Calculated defect formation energy and density of states near the Fermi level of point defects in crystals that contain selenium

Using SIESTA 5.4.2 and PBEsol, we obtained the defect formation energy and density of states near the Fermi level of 10 point defects in crystals that contain selenium, listed in the table that follows.

```
crystal     crystal structure                                                       defect  defect formation energy (eV)  DOS within 0.4 eV of the Fermi level (states/eV per atom)
TiSn3Se4S4               C2/m                          Sn-on-Se antisite, cell of 24 atoms                         0.127                                                      0.283
Zr2As3Se                 P4mm                   As vacancy (5-fold site), cell of 23 atoms                         2.729                                                      0.332
PtTeSe                 P2_1/m                          Se-on-Pt antisite, cell of 24 atoms                         1.155                                                      0.339
TiWBSe                  P-6m2                                 Ti vacancy, cell of 31 atoms                         4.257                                                      0.364
FeCuSe2                 P-42m                          Cu-on-Fe antisite, cell of 32 atoms                         0.558                                                      0.411
CuSe2                    Pnnm                            Se interstitial, cell of 25 atoms                         2.447                                                      0.445
Pd2TeSe3                   Pc  Se-on-Pd antisite (next to 4 Se and 2 Te), cell of 24 atoms                         2.311                                                      0.532
CuRh2Se4               spinel                          Cu-on-Rh antisite, cell of 28 atoms                         1.406                                                      0.551
Ti3Se4                 P6_3/m                   Se vacancy (6-fold site), cell of 27 atoms                         3.979                                                      0.665
KNi2Se2                I4/mmm                                 Ni vacancy, cell of 24 atoms                         0.161                                                      1.052
```

In this table, the density of states near the Fermi level shows no clear dependence on the defect formation energy. Of all the entries, the Ti vacancy in TiWBSe reaches the highest defect formation energy (4.257 eV), while the Sn-on-Se antisite in TiSn3Se4S4 has the lowest defect formation energy (0.127 eV).

Each defect is neutral, and its energy is defined for atoms exchanged with the pure elements.